Band gap and effective hole mass of crystals that contain zinc

Listed below are 11 crystals that contain zinc together with their band gap and effective hole mass. All values were obtained from LDA calculations performed in SIESTA.

| crystal | structure | band gap (eV) | hole mass (mₑ) |
|---|---|---|---|
| ZnGa2SiO6 | I4/m | 1.02 | 2.29 |
| Mg2ZnCdS4 | Pm | 2.37 | 0.63 |
| Rb2Zn3TeN2 | P6/mmm | 0.83 | 0.60 |
| K2Zn3TeN2 | P6/mmm | 0.84 | 0.56 |
| ZnSnO2 | I4mm | 1.25 | 0.52 |
| MgZnHgS3 | P3m1 | 1.00 | 0.40 |
| Zn4TeSe2S | P3m1 | 0.39 | 0.26 |
| Zn2Cd2TeSeS2 | Amm2 | 0.68 | 0.22 |
| ZnCdHgS3 | P3m1 | 0.62 | 0.20 |
| YZn3As2P | P-6m2 | 0.66 | 0.15 |
| CaZn2As2 | P-3m1 | 0.55 | 0.14 |

Across the table, the effective hole mass mostly rises with the band gap, though not in every case. YZn3As2P and Zn4TeSe2S run against the tendency: with a band gap of 0.66 eV against 0.39 eV, YZn3As2P has the larger band gap, whereas its effective hole mass, 0.15 mₑ against 0.26 mₑ, is smaller. The band gap ranges from 0.39 eV for Zn4TeSe2S to 2.37 eV for Mg2ZnCdS4.